**Ionisation energy and minimum direct gap computed for films with (11-20) faces that contain tin**

The table lists ionisation energy and minimum direct gap for 10 films with (11-20) faces that contain tin, calculated with LDA in CP2K. Atomic positions and cell parameters were taken from a preceding PBE relaxation.

| crystal | crystal structure | film | ionisation energy (eV) | minimum direct gap (eV) |
|---|---|---|---|---|
| Si3SnC4(11-20) | P3m1 | 6.4 Å | 5.38 | 0.857 |
| Sn2TeSe(11-20) | R-3m | 4.4 Å | 5.09 | 1.159 |
| Si3GeSn2(11-20) | P3m1 | 4.2 Å, H-capped | 5.02 | 1.992 |
| CdSnTe3(11-20) | R3m | 8.7 Å | 5.00 | 0.862 |
| Si3Ge2Sn(11-20) | P3m1 | 4.1 Å, H-capped | 4.98 | 2.064 |
| SnPb4Se5(11-20) | R-3m | 4.4 Å | 4.97 | 1.315 |
| Si2Ge3Sn(11-20) | P3m1 | 4.1 Å, H-capped | 4.89 | 2.012 |
| SiGe2Sn(11-20) | R3m | 6.3 Å, H-capped | 4.61 | 1.464 |
| SiSn(11-20) | P3m1 | 8.5 Å, H-capped | 4.60 | 1.074 |
| Ge2Sn(11-20) | P-3m1 | 6.4 Å, H-capped | 4.52 | 1.208 |

Minimum direct gap ranges from 0.857 eV for Si3SnC4(11-20) to 2.064 eV for Si3Ge2Sn(11-20). The values of minimum direct gap and ionisation energy in the table are not related in a clear way.